## Crystals that contain indium: calculated densities of states near the Fermi level

Below are 17 crystals that contain indium. Their densities of states near the Fermi level come from PBEsol calculations carried out in Quantum ESPRESSO. The mean atomic mass needs no calculation beyond the formula itself.

| crystal | mean atomic mass (u) | DOS within 0.2 eV of the Fermi level (states/eV per atom) |
|---|---|---|
| In2B2PN3 (Amm2) | 41 | 0.40 |
| In3AsN2 (I-4m2) | 75 | 0.19 |
| InAgPt2 (P4/mmm) | 153 | 0.25 |
| AlIn3SbN3 (Pmm2) | 67 | 0.14 |
| V3InN4 (Pm-3m) | 40 | 0.78 |
| InPd5As (P4/mmm) | 103 | 0.15 |
| InCuPtPb (F-43m) | 145 | 0.54 |
| LiInS (P4/mmm) | 51 | 0.31 |
| In3Ag2 (P-3m1) | 112 | 0.39 |
| LaInPt (P-62m) | 150 | 0.75 |
| LaIn3Si2 (P6/mmm) | 90 | 0.57 |
| Ga3InAsN3 (Cm) | 55 | 0.08 |
| InBAsP (P3m1) | 58 | 0.08 |
| ScInSn (half-Heusler) | 93 | 0.97 |
| InCuAgSn (Pm) | 101 | 0.34 |
| InS (Pnma) | 73 | 0.22 |
| GaInAsN (Pm) | 68 | 0.11 |

A mean density of states near the Fermi level of 0.12 states/eV per atom holds for the 5 crystals that contain arsenic, against 0.47 states/eV per atom for the rest. Knowing the density of states near the Fermi level of a crystal in this table says little about its mean atomic mass.